Minimum direct gap and formation energy in crystals that contain lithium

The minimum direct gap and formation energy shown here were calculated for 8 crystals that contain lithium with Quantum ESPRESSO 7.5 at the PBE level.

\begin{tabular}{lrr}
\hline
crystal & minimum direct gap (eV) & formation energy (eV/atom) \\
\hline
Li16Ta2N8O (R-3) & 3.52 & -0.95 \\
LiTlF4 (R-3m) & 2.86 & -2.11 \\
LiTa2CuO6 (R3) & 1.17 & -2.35 \\
Li2TiWO6 (Pmm2) & 2.01 & -2.36 \\
Na2LiGa3Se3S3 (P31m) & 1.31 & -0.76 \\
LiYZr2O6 (Amm2) & 3.96 & -3.09 \\
Cs2LiCl3 (Cmcm) & 5.15 & -1.95 \\
Li2TiZnO4 (P-6m2) & 0.83 & -2.18 \\
\hline
\end{tabular}

Compared crystal by crystal, minimum direct gap and formation energy follow no recognizable pattern. The largest minimum direct gap belongs to Cs2LiCl3 with 5.15 eV, the smallest minimum direct gap to Li2TiZnO4 with 0.83 eV.